The table below lists the transverse speed of sound and longitudinal speed of sound of 10 crystals that contain germanium, as calculated with rVV10 in the unnamed code. Unlike the other quantities, the mean atomic mass is not calculated but derived from the chemical formula.

```json
[
  {"crystal": "GeTe", "structure": "rock salt", "transverse speed of sound (km/s)": 2.54, "longitudinal speed of sound (km/s)": 4.071, "mean atomic mass (u)": 100},
  {"crystal": "GeTe", "structure": "R3m", "transverse speed of sound (km/s)": 1.94, "longitudinal speed of sound (km/s)": 3.301, "mean atomic mass (u)": 100},
  {"crystal": "Ge7SnTe4", "structure": "Cm", "transverse speed of sound (km/s)": 1.83, "longitudinal speed of sound (km/s)": 3.365, "mean atomic mass (u)": 95},
  {"crystal": "GeSe", "structure": "rock salt", "transverse speed of sound (km/s)": 2.80, "longitudinal speed of sound (km/s)": 4.595, "mean atomic mass (u)": 76},
  {"crystal": "GeSe", "structure": "R3m", "transverse speed of sound (km/s)": 2.09, "longitudinal speed of sound (km/s)": 3.631, "mean atomic mass (u)": 76},
  {"crystal": "GeSe", "structure": "NiAs type", "transverse speed of sound (km/s)": 2.40, "longitudinal speed of sound (km/s)": 4.240, "mean atomic mass (u)": 76},
  {"crystal": "Ge2SeS", "structure": "Pm", "transverse speed of sound (km/s)": 2.21, "longitudinal speed of sound (km/s)": 3.888, "mean atomic mass (u)": 64},
  {"crystal": "Ge4SeS3", "structure": "R3m", "transverse speed of sound (km/s)": 2.29, "longitudinal speed of sound (km/s)": 4.047, "mean atomic mass (u)": 58},
  {"crystal": "GeS", "structure": "R3m", "transverse speed of sound (km/s)": 2.47, "longitudinal speed of sound (km/s)": 4.304, "mean atomic mass (u)": 52},
  {"crystal": "GeS", "structure": "rock salt", "transverse speed of sound (km/s)": 3.32, "longitudinal speed of sound (km/s)": 5.434, "mean atomic mass (u)": 52}
]
```

GeS (rock salt) stands at the upper end of the range, with a longitudinal speed of sound of 5.434 km/s, and GeTe (R3m) at the lower end, with 3.301 km/s. The transverse speed of sound and the longitudinal speed of sound rise together in most cases, though not in every pair of crystals.

GeTe (rock salt) departs from this tendency. Its transverse speed of sound is higher than that of GeSe (NiAs type) (2.54 km/s against 2.40 km/s), yet its longitudinal speed of sound is lower (4.071 km/s against 4.240 km/s). In the series GeS (rock salt) 5.434 km/s, GeSe (rock salt) 4.595 km/s, GeTe (rock salt) 4.071 km/s, a single element is replaced by the next one down its group, and the longitudinal speed of sound falls at each step. A mean longitudinal speed of sound of 3.579 km/s is found for the 3 crystals that contain tellurium, as against 4.306 km/s for the rest of the table.